Crystals of three elements: maximum zone-centre phonon frequency without LO shift and mean nearest-neighbour distance from calculation

This table reports the maximum zone-centre phonon frequency without LO shift and mean nearest-neighbour distance of 7 crystals of three elements, calculated with r2SCAN using VASP 6.6.1.

| crystal | structure | max. phonon at Γ, no LO shift (cm⁻¹) | mean nearest-neighbour distance (Å) |
|---|---|---|---|
| Ca2MgTe3 | P-3m1 | 244 | 3.0931 |
| AlGaBi2 | P3m1 | 290 | 2.7580 |
| CaPd2As2 | I4/mmm | 239 | 2.6505 |
| Y3InN | Pm-3m | 408 | 2.6039 |
| GdPd2P2 | I4/mmm | 453 | 2.4842 |
| Mg2PbN2 | P-3m1 | 476 | 2.2588 |
| WMoO6 | P4mm | 1029 | 1.8045 |

The smallest mean nearest-neighbour distance is found for WMoO6 (1.8045 Å), the largest mean nearest-neighbour distance for Ca2MgTe3 (3.0931 Å). Crystals with a larger mean nearest-neighbour distance tend to have a lower maximum zone-centre phonon frequency without LO shift. This does not hold for Ca2MgTe3 compared with CaPd2As2. With a larger mean nearest-neighbour distance, 3.0931 Å versus 2.6505 Å, Ca2MgTe3 nonetheless has a higher maximum zone-centre phonon frequency without LO shift, 244 cm⁻¹ versus 239 cm⁻¹.